# Results for point defects in crystals that contain nitrogen: maximum shift of a host atom and gap between filled and empty levels

Below are the calculated maximum shift of a host atom and gap between filled and empty levels of 10 point defects in crystals that contain nitrogen. The calculations used PBEsol as implemented in VASP 6.6.1.

```
crystal	crystal structure	defect	max. shift of a host atom (Å)	gap between filled and empty levels (eV)
Si2Ge3SnN8	Pm	N vacancy (site 1 of 8), cell of 27 atoms	0.475	0.00
Sc5InN6	P-3m1	Li interstitial, cell of 37 atoms	0.257	0.00
SiGe5N8	R-3m	N vacancy (next to 4 Ge), cell of 27 atoms	0.153	0.00
BN	Cmc2_1	B vacancy, −3% biaxial strain in the (10-10) plane, cell of 31 atoms	0.142	0.00
ScInN2	P3m1	Sc-on-In antisite, cell of 36 atoms	0.122	1.69
Ge2SiN4	Cc	H interstitial, cell of 29 atoms	0.119	0.00
Si4GeSnN8	Pm	Ge-on-Si antisite (site 3 of 4), cell of 28 atoms	0.106	2.66
YScInN3	I4mm	Sc-on-Y antisite, cell of 30 atoms	0.088	0.57
YSc2InN4	I-4m2	Sc-on-Y antisite, cell of 32 atoms	0.076	0.67
GaAlN2	Pm	Ga-on-Al antisite (site 2 of 4), cell of 32 atoms	0.051	2.84
```

In most pairs of crystals, the one with the larger maximum shift of a host atom has the smaller gap between filled and empty levels. The comparison of the Sc-on-In antisite in ScInN2 with the Sc-on-Y antisite in YScInN3 runs against the tendency: the maximum shift of a host atom of the Sc-on-In antisite in ScInN2 is larger (0.122 Å against 0.088 Å), whereas its gap between filled and empty levels is larger (1.69 eV against 0.57 eV).